# Computed formation energy and minimum direct gap across crystals of three elements

For 13 crystals of three elements, we calculated the formation energy and minimum direct gap with LDA as implemented in VASP. The mean atomic mass in the table is not a result of the calculations. It follows directly from the chemical formula.

```
crystal      structure  formation energy (eV/atom)  mean atomic mass (u)  minimum direct gap (eV)
ZrHf3O8           Pmm2                     -3.9548                 62.89                    4.435
YScO3             P3m1                     -3.8978                 36.37                    4.072
Sc2SeO2         I4/mmm                     -3.1969                 40.18                    1.976
ZrGe3O8           Cmmm                     -2.4372                 36.43                    2.054
MgGe2O4           Imma                     -2.1391                 33.37                    2.193
MnCr2O4         I4_1md                     -1.9841                 31.85                    0.855
MgTiN2           I-42d                     -1.5165                 25.05                    2.671
YNiSb     half-Heusler                     -0.9904                 89.79                    1.312
B2PN             P-4m2                     -0.4840                 16.65                    0.353
NaMgP           P6_3mc                     -0.4727                 26.09                    0.855
Al4GaAs5          Imm2                     -0.4345                 55.23                    1.358
In5AsP4            R3m                     -0.2080                 77.29                    0.279
CuBSe2           I-42d                     -0.1369                 58.07                    1.341
```

The minimum direct gap mostly decreases as the formation energy increases, so a higher formation energy usually means a smaller minimum direct gap. A departure from this pattern appears for CuBSe2 and B2PN. The formation energy is higher for CuBSe2 (-0.1369 eV/atom) than for B2PN (-0.4840 eV/atom), yet the minimum direct gap is larger for CuBSe2 (1.341 eV) than for B2PN (0.353 eV).